**Calculated ionisation energy and band gap of single layers**

The table lists the ionisation energy and band gap of 11 single layers, as calculated at the r2SCAN level with VASP. The geometries used were obtained from a preceding relaxation with PBEsol.

<table>
<tr><th>crystal</th><th>ionisation energy (eV)</th><th>band gap (eV)</th></tr>
<tr><td>SnPbSeS</td><td>4.253</td><td>1.389</td></tr>
<tr><td>Hf4TiSe10</td><td>5.620</td><td>0.304</td></tr>
<tr><td>Ga2In4TeSe5</td><td>5.720</td><td>1.593</td></tr>
<tr><td>GeI2</td><td>5.927</td><td>2.408</td></tr>
<tr><td>GeIBr</td><td>6.078</td><td>2.247</td></tr>
<tr><td>GeBr2</td><td>6.594</td><td>2.652</td></tr>
<tr><td>P2O3</td><td>6.639</td><td>4.437</td></tr>
<tr><td>CdGeBr6</td><td>7.271</td><td>1.921</td></tr>
<tr><td>ZrHfO4</td><td>8.231</td><td>5.084</td></tr>
<tr><td>SnSO4</td><td>8.297</td><td>4.791</td></tr>
<tr><td>ZrMo2O8</td><td>9.209</td><td>3.710</td></tr>
</table>

The ionisation energy and the band gap are found to rise together in most cases. Not every pair fits. For CdGeBr6 the ionisation energy is 7.271 eV and the band gap is 1.921 eV. For GeI2 they are 5.927 eV and 2.408 eV. The band gap of CdGeBr6 is smaller, although its ionisation energy is higher. An exception is likewise recorded for ZrMo2O8 relative to ZrHfO4. The higher ionisation energy belongs to ZrMo2O8, at 9.209 eV against 8.231 eV, yet a band gap of 3.710 eV is obtained for ZrMo2O8, which is smaller than the 5.084 eV of ZrHfO4.